### Calculated mean nearest-neighbour distance, formation energy and lattice parameter b of crystals of space group Pm that contain silicon

Calculated with r2SCAN in the unnamed code, the mean nearest-neighbour distance, formation energy and lattice parameter b of 20 crystals of space group Pm that contain silicon are collected in the table below.

```
crystal        mean nearest-neighbour distance (Å)  formation energy (eV/atom)  b (Å)
ZrHfTi2Si3Ge                                 2.560                      -0.798  3.732
Zr2TiPtSi4                                   2.536                      -0.696  3.807
HfTi3Si3Ge                                   2.524                      -0.763  3.689
Ti4W3MoSi8                                   2.494                      -0.390  3.923
Ta3IrSi4                                     2.493                      -0.334  4.269
Ta3PtSi4                                     2.467                      -0.322  3.857
Pd7IrSi6Ge2                                  2.436                      -0.519  3.475
PdRu3Si3Ge                                   2.433                      -0.516  3.053
Pt7IrSi6Ge2                                  2.419                      -0.648  3.620
Ti2NiPdSi4                                   2.406                      -0.426  3.717
NiRuSiGe                                     2.364                      -0.438  3.098
Ni2PdRuSi2Ge2                                2.361                      -0.397  3.181
Nb3CoNi4Si4                                  2.361                      -0.606  3.631
CoIr3Si4                                     2.350                      -0.640  3.130
Ni6Pt2Si7Ge                                  2.305                      -0.492  3.412
Co2Ni2SiGe3                                  2.302                      -0.243  3.345
Ni3PdSi4                                     2.299                      -0.463  3.354
Ni7IrSi6Ge2                                  2.296                      -0.445  3.369
TiSi2Ge3N8                                   1.782                      -0.731  3.035
TiSi4GeN8                                    1.749                      -1.098  2.973
```

Of all entries, Ta3IrSi4 has the largest lattice parameter b at 4.269 Å, while TiSi4GeN8 has the smallest at 2.973 Å. As a general tendency, a larger mean nearest-neighbour distance goes with a larger lattice parameter b in this table. Compare PdRu3Si3Ge with Ni6Pt2Si7Ge. The mean nearest-neighbour distance of PdRu3Si3Ge is larger (2.433 Å against 2.305 Å), yet its lattice parameter b (3.053 Å) is smaller than that of Ni6Pt2Si7Ge (3.412 Å). Each step in Ni7IrSi6Ge2 3.369 Å, Pd7IrSi6Ge2 3.475 Å, Pt7IrSi6Ge2 3.620 Å swaps one element for a heavier member of the same group, and each step raises the lattice parameter b. Similar mean nearest-neighbour distance does not guarantee similar lattice parameter b: PdRu3Si3Ge (2.433 Å, 3.053 Å) and Ti2NiPdSi4 (2.406 Å, 3.717 Å) are a case in point.